**Crystals of space group P4mm that contain silver, mean nearest-neighbour distance and longitudinal speed of sound from calculation**

Table contents: mean nearest-neighbour distance and longitudinal speed of sound of 6 crystals of space group P4mm that contain silver, from EAM calculations performed with LAMMPS 22 Jul 2025.

| crystal | mean nearest-neighbour distance (Å) | longitudinal speed of sound (km/s) |
|---|---|---|
| Mg3Ag13 | 2.91 | 3.720 |
| CoCuAg2 | 2.62 | 4.296 |
| NiCu2Ag | 2.57 | 4.075 |
| Fe2Co3Ag3 | 2.55 | 4.691 |
| Co2CuAg | 2.54 | 4.602 |
| Co2NiAg | 2.53 | 4.659 |

The mean nearest-neighbour distance of Mg3Ag13, 2.91 Å, is the maximum of the set. The minimum, 2.53 Å, belongs to Co2NiAg. The data show a general trend of mean nearest-neighbour distance falling with increasing longitudinal speed of sound. CoCuAg2 deviates from this trend: its longitudinal speed of sound (4.296 km/s) exceeds that of NiCu2Ag (4.075 km/s), yet its mean nearest-neighbour distance (2.62 Å) is larger than that of NiCu2Ag (2.57 Å).